We look at 6 sheets that contain copper. Their mean nearest-neighbour distance, energy above the bulk and work function were calculated with PBE+D3(BJ). The code was Quantum ESPRESSO 7.5.

```
crystal             form  mean nearest-neighbour distance (Å)  energy above the bulk (J/m²)  work function (eV)
CuSnO2      single layer                               2.0218                           0.4               5.021
CuCl2           4 layers                               2.2843                           0.2               6.478
Ca2CuBr2O2      3 layers                               2.3842                           0.4               5.476
CuSe            3 layers                               2.4253                           0.8               5.457
Sr2CuI2O2       2 layers                               2.5604                           0.3               5.960
CuTe            4 layers                               2.5972                           0.7               4.416
```

There is a tendency here. A larger work function mostly means a lower energy above the bulk. The tendency does not hold for CuSe and CuSnO2. The work function is 5.457 eV for CuSe and 5.021 eV for CuSnO2. The energy above the bulk is 0.8 J/m² for CuSe and 0.4 J/m² for CuSnO2, so higher for CuSe. Compare Ca2CuBr2O2 and CuSe. The work function is almost equal (5.476 eV, 5.457 eV). The energy above the bulk is not (0.4 J/m², 0.8 J/m²). CuCl2 has the largest work function, at 6.478 eV. CuTe has the smallest, at 4.416 eV.